Table of gap between filled and empty levels and maximum atomic spin moment for point defects in crystals that contain oxygen

The table covers 8 point defects in crystals that contain oxygen. Their gap between filled and empty levels and maximum atomic spin moment were not measured but calculated, using r2SCAN+rVV10 as implemented in VASP. The structures used here had first been relaxed with HSE06.

```
crystal  crystal structure                      defect  gap between filled and empty levels (eV)  max. spin moment of an atom (μB)
AlCuO2            P6_3/mmc  Se-doped, cell of 32 atoms                                       0.3                               0.4
MgO              rock salt                     3.7% Nb                                       1.3                               2.1
KPH2O4                Fdd2  Si-doped, cell of 32 atoms                                       0.8                               0.4
BaMoO4              I4_1/a  Ti-doped, cell of 24 atoms                                       0.9                               0.7
MgO2                  Pa-3  Bi-doped, cell of 48 atoms                                       1.7                               0.4
SiO2                P6_322  Br-doped, cell of 36 atoms                                       1.4                               0.2
SnO2                  Pbcn                      25% Mn                                       1.9                               2.8
HfO2              P4_2/nmc                      25% Co                                       0.4                               3.2
```

The largest gap between filled and empty levels in the table belonged to SnO2 with 25% Mn (1.9 eV), the smallest to Se-doped AlCuO2 (0.3 eV). No clear connection between the maximum atomic spin moment and the gap between filled and empty levels appeared in these data.